The table lists the Poisson's ratio, estimated Vickers hardness and Debye temperature of 9 crystals of two elements, calculated with PET-OMat-S in UPET 0.3.1.

```
crystal    structure  Poisson's ratio  estimated Vickers hardness (GPa)  elastic Debye temperature (K)
Si9C             R3m             0.24                                 9                          621.4
Si7Sn          P-43m             0.23                                 8                          486.7
GaP      zinc blende             0.23                                 8                          422.7
Si9Ge            R3m             0.22                                 9                          569.7
SiGe            P3m1             0.21                                 8                          437.2
SiGe3             Cm             0.20                                 7                          378.1
SiGe            P2_1             0.18                                 7                          407.0
SiC3            Imm2             0.17                                33                         1329.0
SiC4            R-3m             0.15                                39                         1465.0
```

Across the table, knowing the estimated Vickers hardness of a crystal says little about its Poisson's ratio. The highest Poisson's ratio in the table belongs to Si9C (0.24), the lowest to SiC4 (0.15).